### Calculated band gap and volume per atom of crystals of space group P4/nmm

Calculations with PW91 in SIESTA 5.4.2 give the band gap and volume per atom of the 14 crystals of space group P4/nmm collected in the table.

```
crystal  band gap (eV)  volume per atom (Å³)
LaOF               4.3                16.242
TaPO5              3.7                12.146
NbPO5              3.1                12.382
KMgP               1.7                25.517
KMgSb              1.3                32.631
KMgAs              1.1                27.599
KMgBi              0.4                34.518
PtRh               0.0                14.899
LiZr               0.0                21.569
PdIrGe             0.0                16.223
LiTi               0.0                18.315
TiCu               0.0                14.322
CaMnBi2            0.0                27.689
TiAg               0.0                17.374
```

There is no obvious connection here between band gap and volume per atom. In the series KMgP 25.517 Å³, KMgAs 27.599 Å³, KMgSb 32.631 Å³, KMgBi 34.518 Å³, only one element changes, moving down its group, and the volume per atom rises at each step.